The table covers 7 crystals that contain sulfur. Its columns give the Debye temperature, longitudinal speed of sound and elastic constant C11, computed with MACE-MPA-0 in MACE 0.3.16.

```
crystal           elastic Debye temperature (K)  longitudinal speed of sound (km/s)  C11 (GPa)
ZnHg3S4 (P6_3mc)                          185.1                                 3.4       74.3
Sn4Se3S5 (R3m)                            244.1                                 3.7       69.2
Mg4Se3S (Pm-3m)                           411.6                                 5.7      118.7
MgSnS2 (P4/mmm)                           284.0                                 4.7       84.8
NbSn3S8 (R-3m)                            266.1                                 4.1       75.5
ScS (rock salt)                           525.9                                 7.2      262.7
Ga2SiS (I-42d)                            319.3                                 5.1      100.3
```

On the whole, a crystal with a higher elastic constant C11 also has a higher longitudinal speed of sound. This is a tendency, not a law. ZnHg3S4 is an exception. Its elastic constant C11 is higher than that of Sn4Se3S5 (74.3 GPa against 69.2 GPa). Yet its longitudinal speed of sound is lower: 3.4 km/s against 3.7 km/s. ScS has the highest elastic constant C11 in the table, at 262.7 GPa. Sn4Se3S5 has the lowest elastic constant C11, at 69.2 GPa.